Computed net spin moment per atom, lattice parameter b, density and volume per atom for crystals of space group Pmmm that contain platinum

The table below lists the net spin moment per atom, lattice parameter b, density and volume per atom of 6 crystals of space group Pmmm that contain platinum, as calculated with vdW-DF-cx in SIESTA.

| crystal | net moment per atom (μB) | b (Å) | density (g/cm³) | volume per atom (Å³) |
|---|---|---|---|---|
| CoNiPdPt | 0.8 | 3.77 | 13.5 | 12.901 |
| FeNiPdPt | 1.2 | 3.81 | 13.1 | 13.191 |
| Co2NiPt | 1.1 | 3.58 | 13.0 | 11.847 |
| MnNiPdPt | 1.2 | 3.80 | 12.9 | 13.389 |
| Fe2NiPt | 1.6 | 3.62 | 12.3 | 12.305 |
| Mn2NiPt | 2.2 | 3.17 | 11.3 | 13.307 |

Crystals with a larger net spin moment per atom tend to have a lower density, although the relation is not strict. This does not hold for FeNiPdPt and Co2NiPt. The net spin moment per atom is 1.2 μB for FeNiPdPt and 1.1 μB for Co2NiPt, while the density is 13.1 g/cm³ and 13.0 g/cm³, so the density of FeNiPdPt is higher. Of the crystals in the table, Mn2NiPt has the largest net spin moment per atom, at 2.2 μB, and CoNiPdPt the smallest, at 0.8 μB.